Table of surface energy, work function and mean nearest-neighbour distance for films with (111) faces

This section reports calculated values of the surface energy, work function and mean nearest-neighbour distance for 12 films with (111) faces. All calculations were carried out in the unnamed plane-wave code at the PBE level.

| crystal | crystal structure | film | surface energy (J/m²) | work function (eV) | mean nearest-neighbour distance (Å) |
|---|---|---|---|---|---|
| Tl2WCl6(111) | Fm-3m | 17.4 Å | 0.0 | 4.5 | 2.6001 |
| YPb3(111) | Cu3Au type | 8.5 Å | 0.4 | 3.7 | 3.3253 |
| PdSe2(111) | Pa-3 | 3.7 Å | 0.4 | 5.1 | 2.4297 |
| InAg3(111) | Cu3Au type | 12.2 Å | 0.6 | 4.3 | 2.9733 |
| LaPd3(111) | Cu3Au type | 9.8 Å | 1.1 | 3.5 | 2.9068 |
| CoSi2(111) | fluorite | 9.3 Å | 1.5 | 5.2 | 2.3059 |
| VPt3(111) | Cu3Au type | 6.8 Å | 1.8 | 5.2 | 2.7007 |
| Ti3Au(111) | Cu3Au type | 9.3 Å | 1.8 | 4.2 | 2.8463 |
| Co(111) | fcc | 4.1 Å | 2.0 | 5.0 | 2.3952 |
| TaIr3(111) | Cu3Au type | 4.5 Å | 2.5 | 4.9 | 2.6062 |
| Ta(111) | bcc | 22.0 Å | 2.7 | 3.8 | 2.8058 |
| W(111) | bcc | 15.6 Å | 3.5 | 4.2 | 2.6579 |

Among the entries, W(111) has the highest surface energy, at 3.5 J/m², and Tl2WCl6(111) has the lowest surface energy, at 0.0 J/m². Knowledge of the surface energy of a crystal in this table gives little indication of its mean nearest-neighbour distance.